We use GPAW 26.7.0 with PBEsol to calculate the density and mean nearest-neighbour distance of 16 crystals that contain palladium. The table shows the results. The column for mean atomic mass needs no calculation, since the formula alone determines it.

| crystal | structure | mean atomic mass (u) | density (g/cm³) | mean nearest-neighbour distance (Å) |
|---|---|---|---|---|
| PdMoS4 | Imma | 55 | 4.792 | 2.388 |
| Rb2PdCl4 | P4/mmm | 60 | 3.164 | 2.594 |
| Co2Pd2Si3Ge | Pm | 61 | 7.621 | 2.315 |
| Cu5PdAs2P2 | Fmm2 | 64 | 6.496 | 2.314 |
| NaPdPSe4 | I4/mcm | 68 | 4.377 | 2.391 |
| Rb4PdPtC4 | C2/m | 69 | 4.474 | 2.150 |
| Co2NiPd | Cmmm | 71 | 10.059 | 2.512 |
| Ni3Pd3SiGe2 | Pm | 74 | 9.430 | 2.366 |
| ZrNiPd2Ge4 | Pm | 82 | 8.363 | 2.454 |
| LiAgPd2 | Heusler | 82 | 9.227 | 2.675 |
| Ti4PdPt3Si3Sn | R3m | 91 | 8.707 | 2.531 |
| Cu5PdSn6 | P-3m1 | 95 | 8.508 | 2.600 |
| In2Pd9Sn | P-3m1 | 109 | 11.537 | 2.803 |
| Pd2Pt3RuSi3 | Amm2 | 109 | 12.719 | 2.420 |
| AuPd5Sn2 | Amm2 | 121 | 12.454 | 2.785 |
| Y2PdPtBi2 | R3m | 150 | 10.217 | 2.862 |

The mean atomic mass and the mean nearest-neighbour distance mostly rise together: a higher mean atomic mass usually comes with a larger mean nearest-neighbour distance. Compared with Rb2PdCl4, Ni3Pd3SiGe2 goes against the trend. It has a higher mean atomic mass, 74 u instead of 60 u, and still its mean nearest-neighbour distance of 2.366 Å is smaller than the 2.594 Å of Rb2PdCl4. Likewise, Rb4PdPtC4 does not follow the tendency when we compare it with PdMoS4. Its mean atomic mass is higher, 69 u against 55 u, but its mean nearest-neighbour distance is smaller, 2.150 Å against 2.388 Å. Of all the crystals here, Y2PdPtBi2 shows the largest mean nearest-neighbour distance, at 2.862 Å, while Rb4PdPtC4 shows the smallest mean nearest-neighbour distance, at 2.150 Å.

Calculations of this kind do not show whether all of these crystals can be made, and some of them exist only on paper.